For 8 crystals that contain fluorine, the Poisson's ratio and elastic constant C12 below were calculated with SevenNet-0 in SevenNet.

| crystal | structure | Poisson's ratio | C12 (GPa) |
|---|---|---|---|
| Li4NiF7 | F-43m | 0.386 | 41.2 |
| TiSnF6 | Fm-3m | 0.385 | 15.6 |
| KPdF3 | cubic perovskite | 0.375 | 45.0 |
| RbHgF3 | cubic perovskite | 0.354 | 29.0 |
| CsNaBeF4 | P6_3 | 0.315 | 19.2 |
| RbCaCO3F | P-6m2 | 0.295 | 31.1 |
| RbF | rock salt | 0.286 | 15.8 |
| Na2LiAlF6 | Fm-3m | 0.262 | 36.9 |

The Poisson's ratio ranges from 0.262 for Na2LiAlF6 to 0.386 for Li4NiF7. No clear trend links Poisson's ratio and elastic constant C12 across these crystals. The elastic constant C12 of Li4NiF7 is 41.2 GPa, that of TiSnF6 15.6 GPa, although their Poisson's ratio is nearly the same (0.386 against 0.385).